For 10 films with (11-20) faces, the table lists the band gap, ionisation energy and electron affinity as computed with PBE. I ran all calculations in CP2K. For the crystal structures, I relied on a prior relaxation performed with LDA.

\begin{tabular}{lrrrrr}
\hline
crystal & crystal structure & film & band gap (eV) & ionisation energy (eV) & electron affinity (eV) \\
\hline
Ga2GeTe(11-20) & R3m & 8.3 Å & 0.6 & 4.58 & 4.02 \\
GaInSbAs(11-20) & R3m & 8.5 Å & 0.8 & 4.71 & 3.88 \\
GaAlSb2(11-20) & R3m & 4.3 Å & 1.2 & 4.91 & 3.67 \\
Hg2AsI(11-20) & R3m & 6.7 Å & 1.6 & 5.39 & 3.76 \\
RbScO2(11-20) & R-3m & 6.4 Å & 2.6 & 3.64 & 1.05 \\
LiGaO2(11-20) & R-3m & 5.8 Å & 2.7 & 5.97 & 3.32 \\
Mg2SeS(11-20) & R3m & 10.1 Å & 2.9 & 6.38 & 3.46 \\
CaHfO2F2(11-20) & R3m & 7.3 Å & 4.8 & 5.95 & 1.14 \\
NaCNO(11-20) & R3m & 3.5 Å & 5.0 & 6.60 & 1.57 \\
Na2YScF8(11-20) & – & 8 Å, Sc at the surface & 6.5 & 8.13 & 1.59 \\
\hline
\end{tabular}

I find the largest band gap for Na2YScF8(11-20) and the smallest for Ga2GeTe(11-20), at 6.5 eV and 0.6 eV respectively. In general, the band gap is larger where the ionisation energy is higher, although the trend is not strict.

Compare GaInSbAs(11-20) and RbScO2(11-20). The ionisation energy of GaInSbAs(11-20) is higher (4.71 eV against 3.64 eV), but its band gap is smaller (0.8 eV against 2.6 eV), contrary to the tendency. Among the crystals, 4 contain gallium. Their mean band gap is 1.3 eV, compared with 3.9 eV for the others.